### Band gaps of crystals with the cubic perovskite structure

We calculated the band gaps of 12 crystals with the cubic perovskite structure. The method was HSE06. The calculations ran in VASP. The structures used here come from an earlier relaxation with PBEsol. Unlike the other values, the mean atomic mass is fixed by the formula.

| crystal | band gap (eV) | mean atomic mass (u) |
|---|---|---|
| KNbO3 | 2.76 | 36.00 |
| BaHfS3 | 1.37 | 82.40 |
| LaGaO3 | 4.77 | 51.33 |
| ZrSnO3 | 2.68 | 51.59 |
| ScInO3 | 0.00 | 41.55 |
| AlBiO3 | 2.82 | 56.79 |
| KVF3 | 3.06 | 29.41 |
| BaLiH3 | 3.16 | 29.46 |
| SrTaO3 | 0.00 | 63.31 |
| YCuO3 | 0.00 | 40.09 |
| KZnF3 | 6.25 | 32.29 |
| HfPbO3 | 3.52 | 86.74 |

In this table the band gap and the mean atomic mass show no clear relation. 3 crystals in the table contain potassium. Their mean band gap is 4.02 eV. The mean for the others is 2.04 eV.